RPBE calculations in SIESTA gave the net spin moments per atom listed here for 17 crystals of four elements. All structures had been relaxed with PBEsol first. The mean atomic mass is not a calculated result but follows from the formula.

```
crystal            mean atomic mass (u)  net moment per atom (μB)
MnAlFeAu (F-43m)                   83.7                      1.24
MnAlFeNi (F-43m)                   49.1                      1.00
Y2Mn2AlSb (Amm2)                   72.7                      1.00
ZrHfCr4N6 (P3m1)                   46.8                      0.82
LiMnSnO4 (Pmc2_1)                  34.9                      0.57
CaFeSi2O6 (C2/c)                   24.8                      0.40
VCoPb2O6 (Pmm2)                    62.0                      0.40
VMnPb2O6 (Pmm2)                    61.6                      0.36
Na2VCS (P-6m2)                     28.2                      0.27
MnAl4NiRu2 (Cmmm)                  53.0                      0.27
TaV2WO8 (Cmm2)                     49.6                      0.25
VTl2CS (P-6m2)                    100.8                      0.19
VIn2CS (P-6m2)                     64.9                      0.14
Ta2NbVS8 (Pmmm)                    63.5                      0.14
Hf2TiVO8 (P2)                      48.6                      0.08
Ti3CrMo2N6 (P-6)                   39.3                      0.05
GaInCuO4 (R3m)                     44.6                      0.00
```

MnAlFeAu has the largest net spin moment per atom in the table, 1.24 μB, and GaInCuO4 the smallest, 0.00 μB. The mean atomic mass does not follow the net spin moment per atom in any clear way here. The 4 crystals that contain aluminium average 0.88 μB in net spin moment per atom, the others 0.28 μB.